**Computed surface energy, mean nearest-neighbour distance and work function for films that contain tin**

We collect here the surface energy, mean nearest-neighbour distance and work function of 10 films that contain tin. PBE calculations in the unnamed code provide every value.

| crystal | crystal structure | film | surface energy (J/m²) | mean nearest-neighbour distance (Å) | work function (eV) |
|---|---|---|---|---|---|
| Ba4CdHgSn2(10-10) | R-3m | 6.9 Å | 0.49 | 3.451 | 2.7 |
| LiNi2Sn(110) | Heusler | 4.2 Å | 0.86 | 2.530 | 3.8 |
| CuAuSn8(100) | C222 | 6.7 Å | 0.37 | 2.779 | 3.9 |
| InSn(010) | Cmme | 6.9 Å | 0.37 | 3.256 | 3.9 |
| InAuSn(001) | C2/m | 11.6 Å | 0.33 | 2.855 | 4.1 |
| ZrPtSn(110) | half-Heusler | 11.3 Å | 1.72 | 2.716 | 4.1 |
| Ti2NiSn(100) | Ama2 | 6.8 Å | 1.27 | 2.595 | 4.1 |
| AuPdSn2(11-20) | P-3m1 | 4.2 Å | 0.60 | 2.719 | 4.2 |
| GeSnSb2Te5(010) | Cm | 9.3 Å | 0.17 | 2.883 | 4.7 |
| HfSnO4(010) | Cmmm | 3.5 Å | 1.89 | 2.055 | 5.9 |

Ba4CdHgSn2(10-10) has the largest mean nearest-neighbour distance in the table, 3.451 Å, and HfSnO4(010) the smallest, 2.055 Å. The table shows a tendency for the mean nearest-neighbour distance to decrease as the surface energy increases.

Ba4CdHgSn2(10-10) and InAuSn(001) run against this trend: Ba4CdHgSn2(10-10) has the higher surface energy (0.49 J/m² against 0.33 J/m²), yet its mean nearest-neighbour distance is larger, 3.451 Å against 2.855 Å. Another pair runs against the tendency. Although ZrPtSn(110) shows the higher surface energy (1.72 J/m², compared with 0.86 J/m² for LiNi2Sn(110)), its mean nearest-neighbour distance of 2.716 Å is larger than that of LiNi2Sn(110) (2.530 Å).